### Summary of maximum shift of a host atom, outward shift of the neighbours and defect formation energy for tantalum vacancies

The maximum shift of a host atom, outward shift of the neighbours and defect formation energy of 13 tantalum vacancies were calculated with UPET 0.3.1 at the PET-OMAD-S level and are collected in the table.

| crystal | crystal structure | defect | max. shift of a host atom (Å) | mean outward shift of neighbours (Å) | defect formation energy (eV) |
|---|---|---|---|---|---|
| Ti3TaSi4 | Pmmm | Ta vacancy, cell of 31 atoms | 0.154 | 0.0 | 1.272 |
| Ti2TaAl5 | P4/mmm | Ta vacancy, cell of 31 atoms | 0.075 | 0.0 | 1.337 |
| TiTaAl6 | Cmmm | Ta vacancy, cell of 31 atoms | 0.132 | 0.0 | 2.050 |
| TaNbN2 | P-3m1 | Ta vacancy, cell of 35 atoms | 0.150 | 0.1 | 2.197 |
| TaMoN2 | P3m1 | Ta vacancy (site 1 of 2), cell of 31 atoms | 0.147 | 0.1 | 2.733 |
| TaRe | Cmmm | Ta vacancy, cell of 31 atoms | 0.083 | −0.1 | 2.846 |
| TaVN | P4/nmm | Ta vacancy, cell of 23 atoms | 0.093 | 0.0 | 3.086 |
| TaNbC2 | P4/mmm | Ta vacancy, cell of 31 atoms | 0.053 | 0.0 | 4.533 |
| TaNb2WC2 | P3m1 | Ta vacancy, cell of 23 atoms | 0.076 | 0.0 | 4.769 |
| TaSnS2 | P6_3/mmc | Ta vacancy, cell of 31 atoms | 0.142 | 0.0 | 4.873 |
| Ta3SnS6 | P6_3/mcm | Ta vacancy (site 2 of 2), cell of 39 atoms | 0.435 | 0.2 | 4.946 |
| TiTaSiC3 | Imm2 | Ta vacancy, cell of 29 atoms | 0.251 | 0.2 | 5.125 |
| ScTaC2 | Pmmn | Ta vacancy, cell of 31 atoms | 0.157 | 0.1 | 9.262 |

- The Ta vacancy in Ta3SnS6 has the largest maximum shift of a host atom in the table (0.435 Å), and the Ta vacancy in TaNbC2 the smallest maximum shift of a host atom (0.053 Å).
- Crystals with a larger outward shift of the neighbours tend to have a larger maximum shift of a host atom as well.
- The tendency does not hold for the Ta vacancy in TaNbC2 against the Ta vacancy in TaRe: the outward shift of the neighbours is larger for the Ta vacancy in TaNbC2 (0.0 Å against −0.1 Å), whereas its maximum shift of a host atom is smaller (0.053 Å against 0.083 Å).
- The Ta vacancy in TaMoN2 and the Ta vacancy in Ti3TaSi4 are a further exception: the Ta vacancy in TaMoN2 has the larger outward shift of the neighbours (0.1 Å against 0.0 Å), yet its maximum shift of a host atom is smaller (0.147 Å against 0.154 Å).